Using SIESTA 5.4.2 with LDA, the formation energy and mean nearest-neighbour distance were calculated for each of 9 crystals that contain arsenic, and the table records the results.

| crystal | structure | formation energy (eV/atom) | mean nearest-neighbour distance (Å) |
|---|---|---|---|
| Ga7As5N2 | R3m | -0.24 | 2.23 |
| In5Sb2As2P | R3m | -0.14 | 2.65 |
| CdSiSbAs | I2_12_12_1 | 0.04 | 2.50 |
| In6AsN5 | P31m | -0.24 | 2.19 |
| In4As3P | Cm | -0.20 | 2.58 |
| Al4SbAsP2 | Cm | -0.43 | 2.40 |
| Ga2InAs3 | P3m1 | -0.26 | 2.47 |
| Al4Ga4Sb5As3 | P3m1 | -0.21 | 2.53 |
| Al4In4Sb5As3 | P3m1 | -0.16 | 2.63 |

The table showed a tendency for the formation energy to be higher in crystals whose mean nearest-neighbour distance was larger. This did not hold for In4As3P and CdSiSbAs. Although the mean nearest-neighbour distance was larger for In4As3P (2.58 Å) than for CdSiSbAs (2.50 Å), the formation energy of In4As3P (-0.20 eV/atom) was lower than that of CdSiSbAs (0.04 eV/atom). Reading down the column, we found the highest formation energy for CdSiSbAs (0.04 eV/atom) and the lowest formation energy for Al4SbAsP2 (-0.43 eV/atom).